# Results for crystals with the cubic Laves structure: bulk modulus and lattice parameter a

Each row is one of 14 crystals with the cubic Laves structure. The columns hold the bulk modulus and lattice parameter a. We calculated them in UPET 0.3.1 with PET-OMat-S.

| crystal | bulk modulus (GPa) | a (Å) |
|---|---|---|
| NaBi2 | 32.0 | 9.40 |
| HfMo2 | 195.4 | 7.57 |
| HfV2 | 114.0 | 7.31 |
| HfCo2 | 169.1 | 6.86 |
| Co2Mo | 199.4 | 6.60 |
| Co2W | 232.3 | 6.60 |
| NaNi2 | 84.5 | 6.96 |
| NaCu2 | 58.8 | 7.22 |
| ScIr2 | 209.6 | 7.41 |
| ScFe2 | 88.7 | 6.96 |
| TiZn2 | 101.1 | 7.14 |
| CaAl2 | 53.9 | 8.02 |
| LuAl2 | 82.2 | 7.75 |
| KPb2 | 21.4 | 9.59 |

The bulk modulus spans a range from 21.4 GPa for KPb2 to 232.3 GPa for Co2W. Compare the bulk modulus with the lattice parameter a. On the whole, a higher bulk modulus comes with a smaller lattice parameter a. The tendency does not always hold. For HfMo2 the bulk modulus is 195.4 GPa, for NaNi2 it is 84.5 GPa. The lattice parameter a of HfMo2 is 7.57 Å, which is larger than the 6.96 Å of NaNi2. The same happens with ScIr2 and ScFe2. ScIr2 has a higher bulk modulus than ScFe2 (209.6 GPa vs. 88.7 GPa). But the lattice parameter a of ScIr2 is larger: 7.41 Å vs. 6.96 Å. The mean bulk modulus is 200.3 GPa for the 3 crystals that contain cobalt. It is 94.7 GPa for all the others.